For 6 crystals that contain chlorine, the band gap, net spin moment per atom and volume per atom were calculated with PBEsol, using VASP, and are given below. The column of mean atomic mass was derived from the formulas alone.

<table>
<tr><th>crystal</th><th>structure</th><th>band gap (eV)</th><th>mean atomic mass (u)</th><th>net moment per atom (μB)</th><th>volume per atom (Å³)</th></tr>
<tr><td>Mn2NCl</td><td>Cm</td><td>0.000</td><td>39.83</td><td>0.00</td><td>13.427</td></tr>
<tr><td>CuH4Cl2O2</td><td>C2/m</td><td>0.000</td><td>18.94</td><td>0.11</td><td>12.235</td></tr>
<tr><td>LaPrCl6</td><td>P-6</td><td>0.177</td><td>61.56</td><td>0.25</td><td>25.228</td></tr>
<tr><td>Fe2AsCl</td><td>R3m</td><td>0.000</td><td>55.52</td><td>0.98</td><td>14.915</td></tr>
<tr><td>NaLiMn2Cl6</td><td>R3</td><td>2.002</td><td>35.25</td><td>1.00</td><td>21.201</td></tr>
<tr><td>Mn2NClF2</td><td>Pmmm</td><td>0.000</td><td>32.89</td><td>1.05</td><td>12.298</td></tr>
</table>

- Where the mean atomic mass was higher, the volume per atom was usually larger too.
- Mn2NCl and NaLiMn2Cl6 went against this. With a mean atomic mass of 39.83 u, Mn2NCl exceeded NaLiMn2Cl6, at 35.25 u, yet the volume per atom of Mn2NCl was 13.427 Å³ and thus smaller than the 21.201 Å³ of NaLiMn2Cl6.
- No crystal in the table had a volume per atom above that of LaPrCl6, which was 25.228 Å³, or below that of CuH4Cl2O2, which was 12.235 Å³.